Table of work function and density of states near the Fermi level, films with (10-10) faces

Calculated values (r2SCAN, VASP 6.6.1) of the work function and density of states near the Fermi level are tabulated for 11 films with (10-10) faces. Geometries: relaxed earlier with PBEsol.

| crystal | crystal structure | film | work function (eV) | DOS within 0.2 eV of the Fermi level (states/eV per atom) |
|---|---|---|---|---|
| Pd(10-10) | hcp | 9.4 Å | 5.162 | 1.6 |
| TiSi(10-10) | NiAs type | 8.9 Å | 4.354 | 0.5 |
| TiNbN2(10-10) | P-3m1 | 5.0 Å | 4.047 | 0.6 |
| Ni2P(10-10) | P-62m | 15.1 Å | 5.016 | 0.5 |
| Cu(10-10) | hcp | 8.7 Å | 4.631 | 0.4 |
| In(10-10) | P6_3/mmc | 11.4 Å | 3.934 | 0.5 |
| CuAuSb2(10-10) | P-3m1 | 14.9 Å | 4.511 | 0.3 |
| Ta5NbN6(10-10) | P-62m | 4.5 Å | 4.661 | 0.8 |
| CrTe(10-10) | NiAs type | 10.5 Å | 4.599 | 0.3 |
| Al5Mo(10-10) | P6_322 | 12.7 Å | 4.086 | 0.3 |
| La(10-10) | hcp | 9.5 Å | 3.085 | 1.7 |

Work function: maximum for Pd(10-10) (5.162 eV), minimum for La(10-10) (3.085 eV). In this set, the work function and the density of states near the Fermi level appear unrelated.